This table covers 8 crystals of space group P-1 that contain silicon. Listed are lattice parameter a and lattice parameter b, calculated at the SevenNet-l3i5 level with SevenNet.

```
crystal,a (Å),b (Å)
Al2SiO5,5.634,7.204
La2MnSiO6,5.489,5.494
La2NiSiO6,5.413,5.418
AgSiF6,5.077,5.212
Hf2SiSnO8,4.742,5.557
MgSi,4.332,6.295
La2FeSiO6,5.400,5.418
HfSi2SnO8,4.598,5.331
```

The largest lattice parameter b in the table belongs to Al2SiO5 at 7.204 Å, the smallest to AgSiF6 at 5.212 Å. The data show no consistent pattern between lattice parameter a and lattice parameter b.